# Crystals that contain antimony and their density, volume per atom and formation energy

Calculations with MACE at the MACE-MPA-0 level furnish the density, volume per atom and formation energy of the 15 crystals that contain antimony collected in the following table. It should be borne in mind that the mean atomic mass follows from the formula rather than from the calculations.

| crystal | structure | density (g/cm³) | volume per atom (Å³) | mean atomic mass (u) | formation energy (eV/atom) |
|---|---|---|---|---|---|
| LaMg2SbO6 | R-3 | 5.08 | 13.235 | 41 | -2.5699 |
| Al2SbP | P-4m2 | 3.47 | 24.747 | 52 | -0.3260 |
| AgSbO3 | R-3 | 6.44 | 14.313 | 56 | -1.1730 |
| Al5Sb4As | I-4 | 4.07 | 28.428 | 70 | -0.2141 |
| SnPbSb2Cl2O4 | Amm2 | 5.98 | 19.562 | 70 | -1.4295 |
| Al2GaSb3 | I-4m2 | 4.53 | 29.855 | 81 | -0.1686 |
| GaInSbP | Pm | 4.99 | 28.032 | 84 | -0.1658 |
| SrZrNi2Sb2 | R3m | 6.54 | 22.857 | 90 | -0.6754 |
| Ga2In3SbAs4 | Imm2 | 5.26 | 28.576 | 91 | -0.2319 |
| Co3Ag3Sb2 | P4mm | 9.34 | 16.526 | 93 | 0.1431 |
| Ni3Sn2Sb2 | C2/m | 8.34 | 18.678 | 94 | -0.2068 |
| ErY3Ni4Sb4 | P-43m | 7.44 | 21.510 | 96 | -0.9041 |
| Y2ScSb3 | Immm | 5.70 | 28.549 | 98 | -1.0748 |
| EuCd2SbAs | P3m1 | 6.84 | 27.859 | 115 | -0.5640 |
| SnSb | I-4m2 | 7.01 | 28.466 | 120 | 0.0324 |

The extremes of density are found in Co3Ag3Sb2 (9.34 g/cm³) and Al2SbP (3.47 g/cm³). In most cases, the crystal with the higher mean atomic mass of a given pair is also the one with the higher density.

Compare GaInSbP with AgSbO3. With 84 u against 56 u, GaInSbP has a higher mean atomic mass, yet its density of 4.99 g/cm³ is lower than the 6.44 g/cm³ of AgSbO3. GaInSbP has the heavier atoms, yet it is the less dense of the two. The explanation lies in the room they occupy: the volume per atom is 28.032 Å³ for GaInSbP, against 14.313 Å³ for AgSbO3. For the other crystals the mean density is 6.58 g/cm³, while for the 3 that contain aluminium it is 4.02 g/cm³.